Net spin moments per atom calculated for crystals of space group P3m1

We calculated the net spin moments per atom of 12 crystals of space group P3m1 with r2SCAN, using VASP, and collect the results in the table below. The crystal structures used in these calculations had been relaxed beforehand with PBE. The column for the mean atomic mass contains values derived from the chemical formulae, not from the calculations.

| crystal | mean atomic mass (u) | net moment per atom (μB) |
|---|---|---|
| BeNiO2 | 24.9 | 0.502 |
| MgCoO2 | 28.8 | 0.750 |
| MnZn4S5 | 47.7 | 0.500 |
| La3FeO6 | 56.9 | 0.500 |
| Fe2Co7Ni | 58.3 | 1.875 |
| CoNiCu2 | 61.2 | 0.616 |
| Fe2Co7Pd | 63.1 | 1.845 |
| Fe2Co7Pt | 71.9 | 1.836 |
| MnCo9PdPt | 73.9 | 1.788 |
| CoCu5Ag2 | 74.1 | 0.235 |
| CoPdGe | 79.3 | 0.477 |
| FeCoPt | 103.3 | 1.737 |

The net spin moment per atom and the mean atomic mass vary largely independently of one another in the present data.